Minimum direct gap, electron affinity and ionisation energy in sheets that contain tin

This table reports calculated minimum direct gap, electron affinity and ionisation energy for 15 sheets that contain tin. The calculations used HSE06 in VASP 6.6.1. Geometries were taken from a prior relaxation with PBEsol.

```
crystal     minimum direct gap (eV)  electron affinity (eV)  ionisation energy (eV)
Sn2BrN                          1.0                   4.632                   5.448
SnBiSbTe4                       1.0                   4.174                   5.057
Sn4TeSeS2                       1.1                   3.108                   4.204
ZrTiSn2Se8                      1.2                   5.305                   6.333
ZrTiSnSe6                       1.2                   5.223                   6.043
TiSnS4                          1.7                   6.075                   6.913
ZrSnS4                          1.8                   5.989                   7.160
HfSnS4                          1.9                   6.017                   7.171
PtSnSe2S2                       2.0                   4.456                   6.012
Sn2SeS3                         2.0                   5.014                   6.687
CdSnSb2S6                       2.0                   4.465                   6.087
Hf2SnS6                         2.5                   5.234                   7.136
PtSnS4                          2.7                   4.578                   6.745
CdSnP2S6                        3.0                   3.455                   6.041
SnBr2                           3.5                   3.965                   6.928
```

In most cases, the electron affinity is larger where the ionisation energy is higher. SnBr2 and ZrTiSnSe6 run counter to this trend. The ionisation energy is 6.928 eV for SnBr2 and 6.043 eV for ZrTiSnSe6, whereas the electron affinity is 3.965 eV and 5.223 eV, so that the electron affinity of SnBr2 is smaller despite its higher ionisation energy.